Volume per atom, elastic constant C44 and shear modulus across crystals that contain platinum

The table below lists the volume per atom, elastic constant C44 and shear modulus of 11 crystals that contain platinum, all calculated with SevenNet-l3i5 in SevenNet 0.13.0.

| crystal | structure | volume per atom (Å³) | C44 (GPa) | shear modulus (GPa) |
|---|---|---|---|---|
| MnPtSb | half-Heusler | 20.178 | 30 | 21.21 |
| Co9PdPt2 | P4/mmm | 12.209 | 126 | 92.68 |
| FePt5 | P-3m1 | 14.845 | 50 | 68.47 |
| Fe6CoPt | P4/mmm | 12.113 | 96 | 57.82 |
| AlAgPtIr | P4mm | 15.488 | 37 | 43.28 |
| CoCuPt2 | I-4m2 | 13.660 | 78 | 46.77 |
| PtRhIr2 | I4/mmm | 14.767 | 128 | 97.47 |
| Fe3Pt | Cu3Au type | 13.072 | 58 | 30.27 |
| Ta2Al3Pt | P6_3/mmc | 15.738 | 46 | 52.56 |
| CuPtSb | half-Heusler | 19.037 | 9 | 3.94 |
| Al4Co3Pt | P4/mmm | 12.333 | 82 | 60.73 |

Of all the crystals here, CuPtSb has the lowest shear modulus, 3.94 GPa, and PtRhIr2 the highest, 97.47 GPa. As a rule, though with exceptions, the shear modulus is higher where the elastic constant C44 is higher.

Fe6CoPt and FePt5 go against this. Fe6CoPt has the higher elastic constant C44 of the two (96 GPa against 50 GPa), yet its shear modulus is lower: 57.82 GPa against 68.47 GPa. A further exception: Fe3Pt has a higher elastic constant C44 than Ta2Al3Pt (58 GPa and 46 GPa), and still its shear modulus of 30.27 GPa is lower than the 52.56 GPa of Ta2Al3Pt.